Results for crystals that contain tin: mean nearest-neighbour distance and minimum direct gap

The table below lists the mean nearest-neighbour distance and minimum direct gap of 18 crystals that contain tin, all calculated with LDA in ABINIT.

| crystal | structure | mean nearest-neighbour distance (Å) | minimum direct gap (eV) |
|---|---|---|---|
| SnO2 | P4_2/nmc | 2.0221 | 1.226 |
| BaSnO3 | cubic perovskite | 2.2142 | 1.500 |
| SnC | zinc blende | 2.1653 | 0.996 |
| SnSeS | P3m1 | 2.6196 | 1.023 |
| CaSnO3 | Amm2 | 2.0513 | 2.417 |
| Li8SnO6 | P6_3cm | 1.9079 | 2.536 |
| SnS2 | P6_3mc | 2.5604 | 1.233 |
| Si2SnPbO8 | Cmmm | 1.8283 | 1.173 |
| SnS2 | Fd-3m | 2.5567 | 1.020 |
| CaSnO3 | P4mm | 2.0756 | 2.471 |
| SnSiO4 | F-43m | 1.6474 | 3.106 |
| CaSnO3 | cubic perovskite | 2.1564 | 3.018 |
| ZrSnO4 | Cmmm | 2.0612 | 2.234 |
| Si7Sn | P-4m2 | 2.3725 | 0.240 |
| MgSnAs2 | I-42d | 2.5886 | 0.495 |
| Si3SnO8 | Cmmm | 1.7912 | 3.732 |
| Si2GeSnO8 | Cmmm | 1.8051 | 2.890 |
| ZrSnO3 | cubic perovskite | 2.2182 | 1.723 |

The minimum direct gap mostly runs against the mean nearest-neighbour distance: when the mean nearest-neighbour distance is larger, the minimum direct gap is usually smaller. One exception is CaSnO3 (cubic perovskite). Its mean nearest-neighbour distance is larger than that of Si2SnPbO8 (2.1564 Å against 1.8283 Å), yet its minimum direct gap is larger (3.018 eV against 1.173 eV). SnS2 (P6_3mc) and SnC form another exception. The mean nearest-neighbour distance of SnS2 (P6_3mc) is 2.5604 Å and that of SnC is 2.1653 Å, so SnS2 (P6_3mc) has the larger mean nearest-neighbour distance of the two. Its minimum direct gap, however, is larger: 1.233 eV for SnS2 (P6_3mc) against 0.996 eV for SnC. Of all entries, SnSiO4 has the smallest mean nearest-neighbour distance and SnSeS the largest, at 1.6474 Å and 2.6196 Å respectively. Si2SnPbO8 and Si2GeSnO8 have nearly the same mean nearest-neighbour distance (1.8283 Å and 1.8051 Å), but their minimum direct gaps clearly differ: 1.173 eV against 2.890 eV.